The table lists 10 point defects in crystals that contain oxygen with their gap between filled and empty levels and maximum atomic spin moment. All values were calculated with mBJ in VASP. These calculations start from structures relaxed with r2SCAN.

<table>
<tr><th>crystal</th><th>crystal structure</th><th>defect</th><th>gap between filled and empty levels (eV)</th><th>max. spin moment of an atom (μB)</th></tr>
<tr><td>Sr2HfSnO6</td><td>I4/m</td><td>In-doped, cell of 40 atoms</td><td>0.00</td><td>0.174</td></tr>
<tr><td>MgAl2Ga2CdO8</td><td>Imm2</td><td>Mg-on-Al antisite, cell of 28 atoms</td><td>0.00</td><td>0.302</td></tr>
<tr><td>Zr3SiO8</td><td>Cmmm</td><td>Bi-doped, cell of 24 atoms</td><td>0.00</td><td>0.142</td></tr>
<tr><td>Mg2SiGeO6</td><td>R3</td><td>In-doped, cell of 40 atoms</td><td>0.00</td><td>0.120</td></tr>
<tr><td>BPO4</td><td>I-4</td><td>Cd-doped, cell of 30 atoms</td><td>0.00</td><td>0.159</td></tr>
<tr><td>HfTiO4</td><td>P2_12_12</td><td>Nb-doped, cell of 24 atoms</td><td>0.22</td><td>0.549</td></tr>
<tr><td>Al2O3</td><td>R-3c</td><td>Te-doped, cell of 40 atoms</td><td>1.89</td><td>0.527</td></tr>
<tr><td>Hf2SiGeO8</td><td>I-4</td><td>Ta-doped, cell of 24 atoms</td><td>2.02</td><td>0.845</td></tr>
<tr><td>AlBO3</td><td>R-3c</td><td>Si-doped, cell of 40 atoms</td><td>3.19</td><td>0.370</td></tr>
<tr><td>LiGaO2</td><td>R-3m</td><td>N-doped, cell of 28 atoms</td><td>3.43</td><td>0.578</td></tr>
</table>

As a rule, a larger gap between filled and empty levels comes with a larger maximum atomic spin moment. The trend is clear but not strict. Si-doped AlBO3 and Nb-doped HfTiO4 form an exception. The gap between filled and empty levels of Si-doped AlBO3 is 3.19 eV, against 0.22 eV for Nb-doped HfTiO4. The maximum atomic spin moment of Si-doped AlBO3 is 0.370 μB, which is smaller than the 0.549 μB of Nb-doped HfTiO4.